# Calculated maximum gap near the Fermi level and outward shift of the neighbours of point defects in crystals that contain iodine

For 14 point defects in crystals that contain iodine, maximum gap near the Fermi level and outward shift of the neighbours were calculated with PBE, using VASP.

```
crystal   crystal structure                                     defect  max. gap near the Fermi level (eV)  mean outward shift of neighbours (Å)
Cs2SnI6               Fm-3m               Cs vacancy, cell of 35 atoms                                 0.3                                 0.063
NaLaBiI              P4/mmm         I-on-Bi antisite, cell of 32 atoms                                 0.3                                 0.167
CuI             zinc blende               Cu vacancy, cell of 31 atoms                                 1.3                                -0.019
Li2HgI4               P-42m                I vacancy, cell of 27 atoms                                 1.4                                 0.572
CsCu2I3                Cmcm  I vacancy (4-fold site), cell of 23 atoms                                 1.6                                -0.173
Ca3PI3                Pm-3m                P vacancy, cell of 27 atoms                                 1.7                                 0.292
Na3ICl2               P-3m1               Cl vacancy, cell of 23 atoms                                 1.8                                 0.031
LaBiI6                    –        Bi vacancy, sheet, cell of 31 atoms                                 1.9                                -0.325
LiIO3                  P6_3         Li-on-I antisite, cell of 30 atoms                                 2.4                                 0.338
KTlI2                P4/mmm         K-on-Tl antisite, cell of 32 atoms                                 2.6                                 0.015
RbI               rock salt                I vacancy, cell of 31 atoms                                 3.2                                -0.007
Li2ICl                 R-3m         I-on-Cl antisite, cell of 28 atoms                                 3.6                                 0.181
CsI               CsCl type               Cs vacancy, cell of 31 atoms                                 3.7                                 0.129
BaSrI2F2               Imma        Ba-on-Sr antisite, cell of 24 atoms                                 4.2                                 0.059
```

The I vacancy in Li2HgI4 has the largest outward shift of the neighbours in the table, 0.572 Å, and the Bi vacancy in LaBiI6 the smallest, -0.325 Å. No clear trend links the outward shift of the neighbours to the maximum gap near the Fermi level in these crystals. 3 crystals here contain lithium. Their outward shift of the neighbours averages 0.364 Å, against 0.021 Å for the others.